### Crystals of three elements: calculated volume per atom and band gap

This table gathers calculated values of volume per atom and band gap for 8 crystals of three elements. The calculations used revPBE+D3(BJ) and were run in CP2K 2026.2.

```
crystal,volume per atom (Å³),band gap (eV)
GaInO3 (R3c),11.36,1.543
Zn2As2O7 (C2/m),12.22,1.840
RbBC7 (Amm2),14.02,0.432
SnPbO2 (P4/nmm),18.78,0.413
Ca3PbO (Pm-3m),22.38,0.000
AlGa2As3 (Imm2),22.48,1.088
GaInAs2 (P-4m2),25.34,0.000
InBiSe2 (R-3m),27.28,0.000
```

The volume per atom and the band gap broadly move in opposite directions: where the volume per atom is larger, the band gap is mostly smaller. For AlGa2As3 and SnPbO2 the pattern is reversed: AlGa2As3 leads in volume per atom (22.48 Å³ against 18.78 Å³), yet its band gap is larger (1.088 eV against 0.413 eV).